## Properties of crystals with the zinc-blende structure: maximum zone-centre phonon frequency without LO shift and Debye temperature

Listed here are 11 crystals with the zinc-blende structure together with their maximum zone-centre phonon frequency without LO shift and Debye temperature. All values were obtained from r2SCAN calculations carried out in VASP.

| crystal | max. phonon at Γ, no LO shift (cm⁻¹) | elastic Debye temperature (K) |
|---|---|---|
| ZnS | 271 | 356 |
| CuI | 130 | 187 |
| InP | 296 | 306 |
| SiSn | 349 | 333 |
| SnC | 567 | 486 |
| CuCl | 156 | 190 |
| InAs | 210 | 248 |
| GeSn | 238 | 275 |
| GaAs | 265 | 344 |
| InSb | 174 | 204 |
| BSb | 602 | 483 |

The highest maximum zone-centre phonon frequency without LO shift belongs to BSb (602 cm⁻¹), the lowest to CuI (130 cm⁻¹). There is a general tendency for the Debye temperature to be higher when the maximum zone-centre phonon frequency without LO shift is higher.

The tendency does not hold for InP and GaAs: InP has the higher maximum zone-centre phonon frequency without LO shift of the two, 296 cm⁻¹ against 265 cm⁻¹, but its Debye temperature, 306 K, is lower than that of GaAs, 344 K. SiSn likewise departs from the trend. Its maximum zone-centre phonon frequency without LO shift (349 cm⁻¹) is higher than that of ZnS (271 cm⁻¹), while its Debye temperature, at 333 K, is lower than the 356 K of ZnS.